Crystals of space group Cc: mean nearest-neighbour distances

Calculations with PET-OMat-S in UPET 0.3.1 provided the mean nearest-neighbour distances of 19 crystals of space group Cc, which are summarized in the table below. Only the mean atomic mass is not a calculated quantity here. It is fixed by the formula.

```
crystal,mean nearest-neighbour distance (Å),mean atomic mass (u)
In2AuSb3,2.748,131.98
Cd4Te3Se,2.781,113.93
In2SbAs,2.735,106.58
Ga2Te3,2.637,104.45
PdPtSi2,2.442,89.42
GaIn2As3,2.557,87.35
WMoN2,2.175,76.95
Ga2Se3,2.417,75.27
TaNbB2,2.147,73.87
Cu2GeSe3,2.415,72.77
AlGaInAs3,2.511,72.72
GaIn2AsP2,2.473,72.71
CdAgAsS3,2.380,65.23
Al2Se3,2.385,58.18
Cu2SnS3,2.332,57.00
Ga2S3,2.269,47.13
SiGe5N8,1.810,35.95
Ge2SiN4,1.792,32.77
Ti2N2O,1.895,27.95
```

The largest mean nearest-neighbour distance in the table belongs to Cd4Te3Se, at 2.781 Å, and the smallest to Ge2SiN4, at 1.792 Å. There is a general tendency for the mean atomic mass to be higher in crystals whose mean nearest-neighbour distance is larger. Against this trend, GaIn2AsP2 has a larger mean nearest-neighbour distance than WMoN2 (2.473 Å versus 2.175 Å), and still the mean atomic mass of GaIn2AsP2 is lower: 72.71 u against 76.95 u. Each step down the group in the series Ga2S3 2.269 Å, Ga2Se3 2.417 Å, Ga2Te3 2.637 Å brings a higher value of the mean nearest-neighbour distance.